The table below covers 9 point defects in crystals that contain titanium. Its columns give the maximum atomic spin moment and gap between filled and empty levels. None of these values was measured. They come from PBE0 calculations in the unnamed plane-wave code. The crystal structures were relaxed beforehand with a different method, PBE.

| crystal | crystal structure | defect | max. spin moment of an atom (μB) | gap between filled and empty levels (eV) |
|---|---|---|---|---|
| BaTi2PbO6 | Imm2 | 12.5% Fe | 3.236 | 1.866 |
| TiVP4O14 | P1 | O interstitial, cell of 41 atoms | 0.806 | 3.659 |
| La2Ti2O7 | Cmc2_1 | F interstitial, cell of 45 atoms | 0.556 | 3.162 |
| ZrTiPb2O6 | Pmm2 | Zr-on-Pb antisite, cell of 30 atoms | 0.553 | 1.103 |
| ZrHfTi2O8 | Pmm2 | P-doped, cell of 24 atoms | 0.469 | 2.700 |
| TiO2 | P3_121 | Ti vacancy, cell of 26 atoms | 0.363 | 1.756 |
| TiSe2O6 | P2_1/c | Sb-doped, cell of 36 atoms | 0.163 | 1.723 |
| PbTiO3 | I4/m | In-doped, cell of 40 atoms | 0.114 | 2.179 |
| Ti4Bi2O11 | C2/m | Si-doped, cell of 34 atoms | 0.111 | 2.793 |

The maximum atomic spin moment and the gap between filled and empty levels do not follow each other in any clear way in this set. The largest gap between filled and empty levels belongs to the O interstitial in TiVP4O14 (3.659 eV). The smallest gap between filled and empty levels belongs to the Zr-on-Pb antisite in ZrTiPb2O6 (1.103 eV).